Table of elastic constant C11 and elastic constant C12 for crystals that contain germanium

This table covers 14 crystals that contain germanium. For each crystal it gives elastic constant C11 and elastic constant C12, as calculated with PET-OMAD-S in UPET 0.3.1.

<table>
<tr><th>crystal</th><th>structure</th><th>C11 (GPa)</th><th>C12 (GPa)</th></tr>
<tr><td>CsGeI3</td><td>R3m</td><td>27.27</td><td>8</td></tr>
<tr><td>ZnTl2GeSe4</td><td>I-42m</td><td>47.30</td><td>19</td></tr>
<tr><td>GeTe</td><td>R3m</td><td>88.27</td><td>20</td></tr>
<tr><td>GePbTeSe</td><td>R3m</td><td>75.66</td><td>24</td></tr>
<tr><td>BaAlGe</td><td>P-6m2</td><td>102.70</td><td>30</td></tr>
<tr><td>Ge3SeS2</td><td>P-3m1</td><td>116.05</td><td>37</td></tr>
<tr><td>Mg5Ge3H</td><td>I4/mcm</td><td>100.29</td><td>40</td></tr>
<tr><td>Si4Ge5Sn</td><td>R3m</td><td>124.64</td><td>43</td></tr>
<tr><td>Ge2Sn5C3</td><td>R3m</td><td>104.03</td><td>49</td></tr>
<tr><td>ZnBeGeSnP4</td><td>I-4</td><td>116.74</td><td>56</td></tr>
<tr><td>Hg2Ge</td><td>antifluorite</td><td>53.96</td><td>60</td></tr>
<tr><td>GePbP2</td><td>I-42d</td><td>104.34</td><td>63</td></tr>
<tr><td>La2CdPtGe2</td><td>P-6m2</td><td>160.48</td><td>71</td></tr>
<tr><td>Ge3N4</td><td>Fd-3m</td><td>358.64</td><td>149</td></tr>
</table>

The elastic constant C12 is highest for Ge3N4 (149 GPa). It is lowest for CsGeI3 (8 GPa). In most pairs of crystals, the one with the higher elastic constant C11 also has the higher elastic constant C12. Compare Ge3SeS2 with Hg2Ge. The elastic constant C11 of Ge3SeS2 is higher: 116.05 GPa against 53.96 GPa. The elastic constant C12 of Ge3SeS2 is lower: 37 GPa against 60 GPa.